The following table reports calculated distance to the site's neighbours and density of states near the Fermi level for 11 point defects in crystals that contain carbon, obtained with PBEsol in VASP.

```
crystal	crystal structure	defect	mean distance to neighbours (Å)	DOS within 0.4 eV of the Fermi level (states/eV per atom)
Ti3InC	Pm-3m	25% Mg	2.9763	0.668
MoSiC2	P-4m2	25% Cr	1.9918	0.558
TaSiC2	P6_3mc	25% N	1.9855	0.501
Nb2SnC	P6_3/mmc	B-doped, cell of 32 atoms	2.2273	0.494
YNi2B2C	I4/mmm	25% Cu	2.1414	0.448
Nb2InC	P6_3/mmc	25% Cd	3.0959	0.411
HfTa2C3	I4/mmm	Mo-doped, cell of 30 atoms	2.2239	0.306
Zr3Ta4C7	C2/m	14.3% P	2.4723	0.305
Nb4InC3	P6_3/mmc	4.17% Zr	2.2754	0.259
Si2C	P-3m1	As-doped, cell of 24 atoms	2.3430	0.226
Si3Ge2C	I-4m2	B-doped, cell of 30 atoms	2.1267	0.160
```

Within this set, the density of states near the Fermi level and the distance to the site's neighbours show no clear relation to each other. With a density of states near the Fermi level of 0.668 states/eV per atom, Ti3InC with 25% Mg stands at the upper end of the range, while B-doped Si3Ge2C, at 0.160 states/eV per atom, marks the lower end.